Computed mean nearest-neighbour distance, surface energy and ionisation energy across films that contain aluminium

The table below lists the mean nearest-neighbour distance, surface energy and ionisation energy of 11 films that contain aluminium, all calculated with r2SCAN+D4 in the unnamed code.

```
crystal          crystal structure    film  mean nearest-neighbour distance (Å)  surface energy (J/m²)  ionisation energy (eV)
Al2BN3(100)                 Cmc2_1   8.9 Å                               1.6807                    3.1                    4.99
Ga3AlN4(010)                  C2/m   7.5 Å                               1.9928                    2.8                    4.78
AlN(11-20)                wurtzite   6.3 Å                               1.8135                    2.7                    6.01
Li3Al2GaO6(010)               C2/m   8.5 Å                               1.8791                    2.4                    6.27
InAlN2(11-20)                 R-3m   9.2 Å                               2.0063                    2.3                    4.61
Al2Ga2SiO8(001)               C2/m   7.5 Å                               1.7845                    1.8                    6.86
Sr3Al2O6(101)               I4/mmm   3.7 Å                               1.9872                    1.1                    5.06
AlP(10-10)                wurtzite  10.0 Å                               2.3137                    1.0                    5.92
GaAlP2(11-20)                 P3m1  11.7 Å                               2.3274                    1.0                    5.80
AlGaAsP(010)                    Cm  17.7 Å                               2.3687                    1.0                    5.55
GaAlAs2(11-20)                P3m1   8.0 Å                               2.4164                    0.8                    5.61
```

The highest ionisation energy belongs to Al2Ga2SiO8(001) and the lowest ionisation energy to InAlN2(11-20), with 6.86 eV and 4.61 eV respectively. The ionisation energy does not follow the surface energy in any obvious way here. Of all the crystals, 4 contain nitrogen. Their mean ionisation energy is 5.10 eV, against 5.87 eV for the remaining ones.